# Density and volume per atom of crystals that contain beryllium

The density and volume per atom given below for 13 crystals that contain beryllium were obtained from r2SCAN+rVV10 calculations performed with VASP. The mean atomic mass listed in the table is not a calculated quantity but follows directly from the chemical formula.

| crystal | structure | density (g/cm³) | mean atomic mass (u) | volume per atom (Å³) |
|---|---|---|---|---|
| Be3CdSe4 | P-43m | 4.8 | 56.92 | 19.58 |
| YBeCl5 | P4/mmm | 3.0 | 39.31 | 21.56 |
| BePb2P2 | R-3m | 6.9 | 97.07 | 23.27 |
| BeTe | zinc blende | 5.0 | 68.31 | 22.51 |
| Be2Si | antifluorite | 2.1 | 15.37 | 12.29 |
| BePbBr6 | R-3 | 5.4 | 86.95 | 26.74 |
| BeTeO4 | P4/mmm | 6.1 | 33.43 | 9.11 |
| BeH2 | fluorite | 1.2 | 3.68 | 5.13 |
| BeSe | zinc blende | 4.3 | 43.99 | 17.14 |
| Be3C | I4/mmm | 2.3 | 9.76 | 6.96 |
| Be2TeSe4 | I4/mmm | 4.7 | 65.93 | 23.45 |
| Be2Sb3P | P-6m2 | 5.4 | 69.05 | 21.31 |
| Be2As3P | R-3m | 4.3 | 45.63 | 17.76 |

The values of volume per atom span the interval between 5.13 Å³, for BeH2, and 26.74 Å³, for BePbBr6. As a rule, though not in every case, the volume per atom is larger for crystals whose mean atomic mass is higher. Be3CdSe4 and YBeCl5 provide a counterexample. The mean atomic mass of Be3CdSe4 is higher (56.92 u against 39.31 u), but the volume per atom of Be3CdSe4 is smaller (19.58 Å³ against 21.56 Å³).